Computed outward shift of the neighbours, maximum atomic spin moment and defect formation energy for point defects in crystals that contain gallium

We report here the outward shift of the neighbours, maximum atomic spin moment and defect formation energy of 8 point defects in crystals that contain gallium, each calculated with PBEsol in VASP.

```
crystal,crystal structure,defect,mean outward shift of neighbours (Å),max. spin moment of an atom (μB),defect formation energy (eV)
AlGa2N3,Imm2,"Al vacancy, cell of 29 atoms",0.21,0.4,9.36
AlGaO3,R3m,"Ga vacancy (6-fold site), cell of 39 atoms",0.21,0.4,8.92
MgZnGa4O8,F-43m,"Ga vacancy, cell of 27 atoms",0.19,0.4,9.32
GaAlN2,P3m1,"Ga vacancy, cell of 35 atoms",0.16,0.4,7.65
MgGa2O4,R3m,"Mg vacancy (4-fold site), cell of 27 atoms",0.09,0.5,9.09
VGaHg4O8,F222,"Hg vacancy (site 1 of 2), cell of 27 atoms",0.05,0.1,3.08
Ga6Sb3AsP2,P3m1,"Ga-on-P antisite (site 1 of 2), cell of 36 atoms",0.02,0.0,1.67
GaAlP2,P3m1,"P vacancy (next to 3 Al and 1 Ga), cell of 35 atoms",-0.20,0.1,3.86
```

Across the table, defect formation energy and outward shift of the neighbours broadly rise together. One departure from this trend involves the Ga vacancy in MgZnGa4O8 and the Ga vacancy in AlGaO3: although the defect formation energy of the Ga vacancy in MgZnGa4O8 is higher (9.32 eV versus 8.92 eV), its outward shift of the neighbours, 0.19 Å, is smaller than that of the Ga vacancy in AlGaO3, 0.21 Å.

All defects considered are neutral. Their energies are given for atoms exchanged with the pure elements.